# Results for crystals that contain germanium: density and volume per atom

Listed below are 13 crystals that contain germanium together with their density and volume per atom. These quantities were computed with SevenNet-l3i5, and the calculations were run in SevenNet.

| crystal | structure | density (g/cm³) | volume per atom (Å³) |
|---|---|---|---|
| PdPt3Ge4 | Pm | 12.07 | 16.884 |
| TaFeGePbO6 | F-43m | 7.99 | 12.733 |
| VCoGe | half-Heusler | 7.12 | 14.179 |
| CoGe3 | P4_2/mnm | 6.70 | 17.165 |
| Ge3Sn | Fm-3m | 6.49 | 21.543 |
| SiGeSn2O8 | P2/m | 6.05 | 10.657 |
| CaNi2Ge2 | I4/mmm | 5.99 | 16.788 |
| CaAgGe | P-62m | 5.55 | 22.011 |
| Ge9Sn2C | Cm | 5.36 | 23.309 |
| Li2CdGeO4 | C2/m | 5.06 | 10.781 |
| Si3Ge4Sn2C | P3m1 | 4.65 | 22.305 |
| Li4GeCO6 | C2 | 2.79 | 10.338 |
| Si3GeO8 | P312 | 2.36 | 16.692 |

The largest volume per atom in the table belongs to Ge9Sn2C, with 23.309 Å³. The smallest volume per atom is that of Li4GeCO6, with 10.338 Å³. The density does not follow the volume per atom in any recognizable way across the crystals listed. The density of a crystal equals its mean atomic mass divided by its volume per atom. With the mass in u and the volume in Å³, multiplication by 1.6605 gives the density in g/cm³. For PdPt3Ge4 the volume per atom is 16.884 Å³ and for CoGe3 it is 17.165 Å³, almost the same value, while the density amounts to 12.07 g/cm³ for the former and 6.70 g/cm³ for the latter. Taken as a group, the 5 crystals that contain oxygen reach a mean volume per atom of 12.240 Å³. The mean for the rest of the table is 19.273 Å³.